## Table of mean nearest-neighbour distance and Fermi velocity for crystals of three elements

Calculations with PBE in GPAW 26.7.0 gave the mean nearest-neighbour distance and Fermi velocity of 16 crystals of three elements. The table shows the results. Unlike the other columns, the mean atomic mass is not computed. It is fixed by the formula.

| crystal | structure | mean nearest-neighbour distance (Å) | mean atomic mass (u) | mean Fermi velocity (×10⁵ m/s) |
|---|---|---|---|---|
| Hg2PCl | R3m | 2.58 | 116.9 | 3.33 |
| VNiP | half-Heusler | 2.36 | 46.9 | 1.68 |
| Ni2AsI | P-6m2 | 2.51 | 79.8 | 3.69 |
| LaCdGe | P-6m2 | 2.88 | 108.0 | 3.87 |
| TaVW2 | P4/mmm | 2.75 | 149.9 | 5.52 |
| Li2CuP | Heusler | 2.54 | 27.1 | 5.01 |
| VNiAs | half-Heusler | 2.44 | 61.5 | 1.40 |
| TiAlMo | P3m1 | 2.79 | 56.9 | 3.10 |
| MgNi2Sn | Heusler | 2.67 | 65.1 | 6.39 |
| Ag2AuSn | Heusler | 2.95 | 132.9 | 10.78 |
| MnAlAu2 | Heusler | 2.77 | 119.0 | 8.02 |
| LaGaGe | P-6m2 | 2.78 | 93.8 | 4.32 |
| MnCoS2 | R-3m | 2.42 | 44.5 | 4.39 |
| Al2AsN | R3m | 2.07 | 35.7 | 4.47 |
| GaAuTe2 | C2/m | 2.91 | 130.5 | 7.97 |
| NiPtRu2 | P3m1 | 2.59 | 114.0 | 3.14 |

The mean nearest-neighbour distance tends to follow the mean atomic mass. When the mean atomic mass is higher, the mean nearest-neighbour distance is mostly larger. An exception is Hg2PCl. Its mean atomic mass of 116.9 u is higher than the 56.9 u of TiAlMo. Its mean nearest-neighbour distance of 2.58 Å is smaller than the 2.79 Å of TiAlMo. In this table, the mean nearest-neighbour distance of Ag2AuSn is the largest, at 2.95 Å. That of Al2AsN is the smallest, at 2.07 Å.